# Table: mean nearest-neighbour distance and density of crystals that contain magnesium

We calculated mean nearest-neighbour distance and density for 15 crystals that contain magnesium. The method was PET-OMAD-S+D3(BJ) and the program was UPET. The results are collected in the table below. One column needs no calculation at all. The mean atomic mass comes straight from the chemical formula.

```
crystal,mean atomic mass (u),mean nearest-neighbour distance (Å),density (g/cm³)
MgS (P6_3mc),28.18,2.4204,2.139
MgCl2 (CdI2 type),31.74,2.4793,2.517
MgSiN2 (P3m1),20.10,1.7769,3.133
MgF2 (rutile),20.77,1.9759,3.194
Mg6Cd2Se3S5 (P3m1),47.99,2.4590,3.377
MgO (rock salt),20.15,2.0906,3.662
Mg4Te3Se (Pmm2),69.87,2.6502,3.842
MgTe (wurtzite),75.95,2.7490,3.936
SrMg3O4 (Pm-3m),28.07,2.2601,4.037
MgZnSi2N4 (P2_1),25.24,1.8107,4.083
Mg3ZnO4 (R-3m),25.29,2.0920,4.546
Sr3MgO4 (Pm-3m),43.90,2.4647,4.868
Mg3Zn2O5 (R-3m),28.37,2.0962,5.070
MgZn3O4 (P3m1),35.56,1.9591,5.084
MgSnN2 (P3m1),42.76,2.0363,5.172
```

- MgTe has the largest mean nearest-neighbour distance in the table, 2.7490 Å. At the other end, MgSiN2 has the smallest mean nearest-neighbour distance, 1.7769 Å.
- Sorting the rows by mean atomic mass reveals a pattern. Crystals whose mean atomic mass is higher tend to have a mean nearest-neighbour distance that is larger, though not in every case.
- Not every pair fits. Compare MgZn3O4 (mean atomic mass 35.56 u, mean nearest-neighbour distance 1.9591 Å) with SrMg3O4 (mean atomic mass 28.07 u, mean nearest-neighbour distance 2.2601 Å). The mean atomic mass is higher for MgZn3O4, and yet the mean nearest-neighbour distance is smaller.
- A further exception comes from MgSnN2 and MgS. Here MgSnN2 has a higher mean atomic mass of 42.76 u, while MgS has 28.18 u. Even so, the mean nearest-neighbour distance of MgSnN2 is smaller: 2.0363 Å against 2.4204 Å.